## Calculated values: change in volume per atom and distance to the site's neighbours of tin-doped crystals

The following table gives calculated change in volume per atom and distance to the site's neighbours for 17 tin-doped crystals. The calculations used PET-OMAD-S as implemented in UPET.

```
crystal,crystal structure,defect,change in volume (%),mean distance to neighbours (Å)
Ti4CN,Cmmm,"Sn-doped, cell of 24 atoms",1.14,2.347
Si5GeC4,I-4,"Sn-doped, cell of 40 atoms",2.28,2.164
AlNi,R-3m,"Sn-doped, cell of 32 atoms",2.06,2.675
GaAlP2,P3m1,"Sn-doped, cell of 36 atoms",1.11,2.499
Hf2Ti6CN7,I4/mmm,"Sn-doped, cell of 32 atoms",2.20,2.204
W2MoN3,P-62c,"Sn-doped, cell of 36 atoms",2.03,2.370
Al8NiCuMo2,P4/mmm,"Sn-doped, cell of 24 atoms",1.49,2.878
TaWSi3Ge,Amm2,"Sn-doped, cell of 36 atoms",1.77,2.760
SrAg2Si2,I4/mmm,"Sn-doped, cell of 25 atoms",2.61,2.575
CoNi3Si8,Pm-3m,"Sn-doped, cell of 24 atoms",3.43,2.438
MoN,P6_3/mmc,"Sn-doped, cell of 32 atoms",1.79,2.264
Nb4Al3,P6/mmm,"Sn-doped, cell of 28 atoms",1.27,2.856
Si7Ge,Pmm2,"Sn-doped, cell of 32 atoms",1.44,2.536
ScN,rock salt,"Sn-doped, cell of 32 atoms",0.43,2.241
Al2Ni,CdI2 type,"Sn-doped, cell of 27 atoms",2.54,2.574
GaInSb2,R3m,"Sn-doped, cell of 28 atoms",0.20,2.807
B2SbAs,P-4m2,"Sn-doped, cell of 32 atoms",-0.09,2.233
```

Among the crystals listed, Sn-doped CoNi3Si8 has the largest change in volume per atom, at 3.43 %, and Sn-doped B2SbAs the smallest change in volume per atom, at -0.09 %. The distance to the site's neighbours does not follow the change in volume per atom in any evident manner here. A mean change in volume per atom of 2.38 % applies to the 4 crystals that contain nickel, while the rest average 1.40 %.